### The densities of states near the Fermi level of crystals that contain oxygen

In the table below are the densities of states near the Fermi level of 14 crystals that contain oxygen. These values were not taken from elsewhere but calculated by us with LDA in GPAW. All calculations start from structures that had previously been relaxed with PBE. Unlike the other columns, the mean atomic mass was not calculated but taken from the formula of each crystal.

```
crystal    structure  DOS within 0.2 eV of the Fermi level (states/eV per atom)  mean atomic mass (u)
Sr2TiMoO6       I4/m                                                       0.33                    42
CaRu2PbO6      I-42m                                                       0.79                    55
ZnWO3           R-3c                                                       0.45                    59
IrO2          rutile                                                       0.50                    75
ZrNbO4        P4/mmm                                                       0.73                    41
NbWO5           I4mm                                                       0.27                    51
Sr2ZrNbO6     P4/mmm                                                       0.22                    46
Li2IrOsO6        R-3                                                       0.43                    49
HfTaO4          R-3m                                                       0.87                    71
InAgSeO         P3m1                                                       0.48                    79
PdAs2O6        P-31m                                                       0.46                    39
VO2           rutile                                                       0.65                    28
Ca2InAuO4     P4/mmm                                                       0.15                    57
Zn6SiGeO2       Imm2                                                       0.22                    52
```

The density of states near the Fermi level and the mean atomic mass do not appear to be connected in any clear way for these crystals.